I used SevenNet 0.13.0 with SevenNet-0 to calculate the density and elastic constant C11 of 10 crystals of space group R-3m that contain carbon. The table collects the results.

```
crystal,density (g/cm³),C11 (GPa)
Hf4NbC5,11.69,446
Hf6TiC7,11.64,444
TiNb2C,6.77,263
Zr4HfP3C2,6.76,257
Zr4HfC2O3,8.07,305
Hf6AlC7,11.48,438
Hf6TaC7,12.82,444
Ta8C5,14.61,398
Hf4WC5,13.18,433
Nb2SiC,6.55,261
```

The elastic constant C11 ranges from 257 GPa for Zr4HfP3C2 to 446 GPa for Hf4NbC5. The elastic constant C11 tends to grow with the density, with some exceptions. One deviation concerns Ta8C5 and Hf6TiC7: with 14.61 g/cm³ against 11.64 g/cm³, Ta8C5 has the higher density, yet its elastic constant C11, 398 GPa, is lower than the 444 GPa of Hf6TiC7.